**Values of Fermi velocities for a set of crystals that contain silicon**

With rSCAN in Quantum ESPRESSO, the Fermi velocities were calculated for 9 crystals that contain silicon. The results are listed in the table. The crystal structures were relaxed beforehand, with PBEsol. The mean atomic mass is not a calculated result. It follows directly from the formula.

| crystal | structure | mean Fermi velocity (×10⁵ m/s) | mean atomic mass (u) |
|---|---|---|---|
| WSi2 | P6/mmm | 7.8 | 80 |
| ZrSi | Cmmm | 4.9 | 60 |
| MoSi2 | P6/mmm | 7.0 | 51 |
| MoSi2 | fluorite | 4.3 | 51 |
| CoSi | NiAs type | 5.8 | 44 |
| CoSi | rock salt | 4.9 | 44 |
| NiSi | P4/mmm | 5.3 | 43 |
| CoSi2 | fluorite | 8.0 | 38 |
| TiSi | NiAs type | 3.5 | 38 |

For CoSi2 the Fermi velocity is 8.0 ×10⁵ m/s. No crystal in the table goes above that. For TiSi it is 3.5 ×10⁵ m/s, and none goes below. Look at the Fermi velocity and mean atomic mass columns side by side. No clear trend appears in this set.